Computed work function and density of states near the Fermi level of films that contain silicon

This table covers 12 films that contain silicon. Its columns show the work function and density of states near the Fermi level. Each value is the result of a calculation with PBE, done in CP2K. A separate method, PBEsol, was used earlier to relax the crystal structures.

```
crystal         crystal structure                    film  work function (eV)  DOS within 0.2 eV of the Fermi level (states/eV per atom)
VSi2(0001)                 P6_222                  16.9 Å                4.24                                                        0.8
TiSi(010)                    Cmmm                   6.2 Å                3.63                                                        0.7
ScNbSi4(110)                 F222                   4.2 Å                3.70                                                        0.6
Ti2TaSi6(100)                   –  7 Å, Ta at the surface                4.23                                                        0.6
ZrRuSi2(010)               Pmc2_1                  21.2 Å                2.94                                                        0.6
IrSi(001)                    Pnma                   9.4 Å                4.80                                                        0.5
TiTaSi4(110)                    –  8 Å, Si at the surface                4.33                                                        0.5
CoNi2Si6(100)              I4/mmm                   5.7 Å                5.04                                                        0.5
Si2GeC(100)                Pmn2_1                   5.0 Å                4.92                                                        0.5
NbGaSi2(001)                 P2_1                  10.0 Å                4.46                                                        0.4
CoCuSi4(11-20)               R-3m                   7.7 Å                4.68                                                        0.3
Ni2Pd4Si3(010)               Amm2                  21.2 Å                4.58                                                        0.3
```

There is a clear trend. A larger work function tends to come with a lower density of states near the Fermi level. A few crystals may break it. Not every crystal fits. CoNi2Si6(100) has a larger work function than Ni2Pd4Si3(010), 5.04 eV against 4.58 eV. Yet its density of states near the Fermi level is higher, 0.5 states/eV per atom against 0.3 states/eV per atom. The same happens with VSi2(0001) and ZrRuSi2(010). Of the two, VSi2(0001) has the larger work function (4.24 eV against 2.94 eV). Its density of states near the Fermi level, though, is higher: 0.8 states/eV per atom against 0.6 states/eV per atom. At the top for work function stands CoNi2Si6(100), with 5.04 eV. At the bottom stands ZrRuSi2(010), with 2.94 eV.